The change in volume per atom, maximum gap near the Fermi level and distance to the site's neighbours of point defects in crystals that contain gallium

In the table below are the change in volume per atom, maximum gap near the Fermi level and distance to the site's neighbours of 9 point defects in crystals that contain gallium. These values were not taken from elsewhere but calculated by us with r2SCAN+D3(BJ) in GPAW.

| crystal | crystal structure | defect | change in volume (%) | max. gap near the Fermi level (eV) | mean distance to neighbours (Å) |
|---|---|---|---|---|---|
| GaP | I-4m2 | 12.5% Zn, +1.5% biaxial strain in the (001) plane | −0.554 | 1.5 | 2.3401 |
| GaInTeSe | R3m | 14.3% Pb | 1.803 | 0.5 | 2.9690 |
| Al2GaAs3 | P3m1 | Te-doped, cell of 24 atoms | 2.601 | 1.5 | 2.6710 |
| Ga3InTe2Se2 | P3m1 | As-doped, cell of 32 atoms | −1.115 | 0.6 | 2.4587 |
| Ga7As2P5 | R3m | Si-doped, cell of 42 atoms | 0.387 | 1.3 | 2.3792 |
| Ga3Se2S | P3m1 | Bi-doped, cell of 36 atoms | 1.905 | 1.1 | 2.6390 |
| GaS | P6_3/mmc | 6.25% Pb | 2.552 | 0.9 | 2.6483 |
| Ga4Se3S | Pm | Br-doped, cell of 32 atoms | 0.005 | 1.4 | 2.6365 |
| Ga4In2Se3S3 | Cm | 25% Si | −0.393 | 0.2 | 2.3577 |

On the whole, crystals with a larger change in volume per atom also tend to have a larger distance to the site's neighbours, although the trend is not without exceptions. The comparison between GaS with 6.25% Pb and GaInTeSe with 14.3% Pb runs the other way. Although the change in volume per atom of GaS with 6.25% Pb is larger, at 2.552 % against 1.803 %, its distance to the site's neighbours is smaller, at 2.6483 Å against 2.9690 Å. Among these crystals, GaInTeSe with 14.3% Pb has the largest distance to the site's neighbours, at 2.9690 Å, while GaP with 12.5% Zn has the smallest, at 2.3401 Å.